Here are 6 crystals of space group Cmcm that contain silver with their lattice parameter b, density and mean nearest-neighbour distance, calculated with SevenNet-l3i5 using SevenNet. Only the mean atomic mass is not a result of the calculations, since it follows from the formula.

\begin{tabular}{lrrrr}
\hline
crystal & b (Å) & mean atomic mass (u) & density (g/cm³) & mean nearest-neighbour distance (Å) \\
\hline
Ag & 9.214 & 107.9 & 9.35 & 2.851 \\
K2AgSb & 8.357 & 77.0 & 3.62 & 3.172 \\
K2AgAs & 8.002 & 65.2 & 3.51 & 3.003 \\
Ag2S & 7.360 & 82.6 & 6.13 & 2.456 \\
CuAgS & 6.948 & 67.8 & 5.81 & 2.332 \\
Ag2SiO3 & 6.907 & 48.6 & 5.22 & 1.825 \\
\hline
\end{tabular}

The largest lattice parameter b belongs to Ag (9.214 Å), while Ag2SiO3 has the smallest (6.907 Å). Broadly speaking, a crystal with a larger lattice parameter b also has a larger mean nearest-neighbour distance, but the pattern is not strict. Ag and K2AgSb go the other way. The lattice parameter b is 9.214 Å for Ag and 8.357 Å for K2AgSb, so larger for Ag, but the mean nearest-neighbour distance of Ag is smaller, 2.851 Å against 3.172 Å.